For 10 crystals that contain boron, the table gives the density and effective hole mass. The calculations used LDA as implemented in GPAW 26.7.0.

| crystal | structure | density (g/cm³) | hole mass (mₑ) |
|---|---|---|---|
| AlBP2 | P-4m2 | 2.69 | 0.32 |
| BP | wurtzite | 3.06 | 0.37 |
| ZnAlBS4 | I-4 | 3.09 | 1.03 |
| B4PN3 | Cm | 3.39 | 0.34 |
| AlBN2 | P3m1 | 3.40 | 0.88 |
| BN | zinc blende | 3.60 | 0.53 |
| GaCu2BS4 | I-42m | 4.47 | 0.37 |
| GaB2As2P | P3m1 | 4.88 | 0.25 |
| B2SbP | P-4m2 | 5.14 | 0.24 |
| MgHfB2O6 | R-3 | 5.62 | 2.08 |

MgHfB2O6 has the highest density, at 5.62 g/cm³, and AlBP2 the lowest, at 2.69 g/cm³. The density shows no clear trend with the effective hole mass. The mean density is 3.06 g/cm³ over the 3 crystals that contain aluminium and 4.31 g/cm³ over the remaining ones.

With LDA, calculated volumes are usually slightly too small, which makes the densities slightly too high.